## Calculated values of volume per atom and density for crystals that contain chlorine

Calculations with PBE, carried out in VASP 6.6.1, gave the volume per atom and density of 17 crystals that contain chlorine shown in the table. Unlike the other columns, the mean atomic mass was derived from the chemical formula rather than from the calculations.

| crystal | volume per atom (Å³) | density (g/cm³) | mean atomic mass (u) |
|---|---|---|---|
| Be3Cl (Pm-3n) | 12.1 | 2.140 | 15.62 |
| LiCl (P4_12_12) | 20.5 | 1.717 | 21.20 |
| BeBCl2 (P-3m1) | 16.7 | 2.258 | 22.68 |
| Al5Cl (P4/mmm) | 17.7 | 2.665 | 28.39 |
| NaCl (Amm2) | 21.5 | 2.259 | 29.22 |
| Al2Cl (P1) | 24.9 | 1.992 | 29.80 |
| MgCl6 (Fm-3m) | 29.5 | 1.907 | 33.86 |
| KCl (CsCl type) | 28.3 | 2.188 | 37.27 |
| Ga2Cl3 (P-3m1) | 28.7 | 2.845 | 49.16 |
| HfCl7 (Fm-3m) | 19.6 | 4.530 | 53.33 |
| CsScCl3 (I4/mcm) | 28.0 | 3.373 | 56.84 |
| SnBrCl3 (cubic perovskite) | 29.2 | 3.471 | 60.99 |
| TaCl3F (R3m) | 21.6 | 4.720 | 61.26 |
| Ag3Cl2 (P6/mmm) | 37.0 | 3.536 | 78.90 |
| AgBiSCl2 (Cmcm) | 24.8 | 5.624 | 83.96 |
| AuPbCl3 (P6/mmm) | 34.1 | 4.976 | 102.10 |
| Hf4Cl3 (F-43m) | 34.6 | 5.622 | 117.19 |

The volume per atom tended to be larger where the mean atomic mass was higher, with some exceptions. Compared with MgCl6, TaCl3F had a higher mean atomic mass (61.26 u against 33.86 u) but a smaller volume per atom (21.6 Å³ against 29.5 Å³), contrary to the trend. The volume per atom ranged from 12.1 Å³ for Be3Cl to 37.0 Å³ for Ag3Cl2.